For 11 crystals that contain nitrogen, the formation energy, density and volume per atom were calculated with PBE using Quantum ESPRESSO. The results are given in the table below. The mean atomic mass was not calculated but followed directly from the formula of each crystal.

```json
[
  {"crystal": "AlMoN2 (P3m1)", "formation energy (eV/atom)": -0.61, "density (g/cm³)": 5.5, "volume per atom (Å³)": 11.3, "mean atomic mass (u)": 37.7},
  {"crystal": "RbAuC2N2 (R-3)", "formation energy (eV/atom)": -0.13, "density (g/cm³)": 3.4, "volume per atom (Å³)": 27.3, "mean atomic mass (u)": 55.7},
  {"crystal": "Al2AsN (P3m1)", "formation energy (eV/atom)": -0.51, "density (g/cm³)": 3.6, "volume per atom (Å³)": 16.3, "mean atomic mass (u)": 35.7},
  {"crystal": "HfRu2N3 (P-3m1)", "formation energy (eV/atom)": -0.16, "density (g/cm³)": 11.3, "volume per atom (Å³)": 10.3, "mean atomic mass (u)": 70.4},
  {"crystal": "K2PH4N (Pm)", "formation energy (eV/atom)": -0.31, "density (g/cm³)": 1.4, "volume per atom (Å³)": 18.7, "mean atomic mass (u)": 15.9},
  {"crystal": "LuSc3AlN5 (R3m)", "formation energy (eV/atom)": -1.72, "density (g/cm³)": 6.0, "volume per atom (Å³)": 11.2, "mean atomic mass (u)": 40.7},
  {"crystal": "Ga6AsP4N (P1)", "formation energy (eV/atom)": -0.33, "density (g/cm³)": 4.5, "volume per atom (Å³)": 19.5, "mean atomic mass (u)": 52.6},
  {"crystal": "Zr2SiN4 (Cc)", "formation energy (eV/atom)": -1.27, "density (g/cm³)": 5.2, "volume per atom (Å³)": 12.1, "mean atomic mass (u)": 38.1},
  {"crystal": "Al5InP3N3 (P3m1)", "formation energy (eV/atom)": -0.49, "density (g/cm³)": 3.3, "volume per atom (Å³)": 16.0, "mean atomic mass (u)": 32.1},
  {"crystal": "YBe2N2Cl (P-6m2)", "formation energy (eV/atom)": -0.96, "density (g/cm³)": 4.0, "volume per atom (Å³)": 11.9, "mean atomic mass (u)": 28.4},
  {"crystal": "B2AsN (P-4m2)", "formation energy (eV/atom)": 0.12, "density (g/cm³)": 4.7, "volume per atom (Å³)": 9.7, "mean atomic mass (u)": 27.6}
]
```

A tendency was seen for the volume per atom to be smaller in crystals with a higher density. Compared with Al5InP3N3, Ga6AsP4N had a higher density (4.5 g/cm³ against 3.3 g/cm³) but a larger volume per atom (19.5 Å³ against 16.0 Å³), contrary to the trend. Because density is mean atomic mass over volume per atom, the heavier atoms of Ga6AsP4N (52.6 u on average, against 32.1 u for Al5InP3N3) make it denser than Al5InP3N3 despite its larger volume per atom. AlMoN2 and B2AsN were also an exception: AlMoN2 had the higher density (5.5 g/cm³ against 4.7 g/cm³), yet its volume per atom was larger than that of B2AsN (11.3 Å³ against 9.7 Å³). The higher density of AlMoN2 compared with B2AsN, despite its larger volume per atom, is explained by the mean atomic mass: 37.7 u for AlMoN2 against 27.6 u for B2AsN.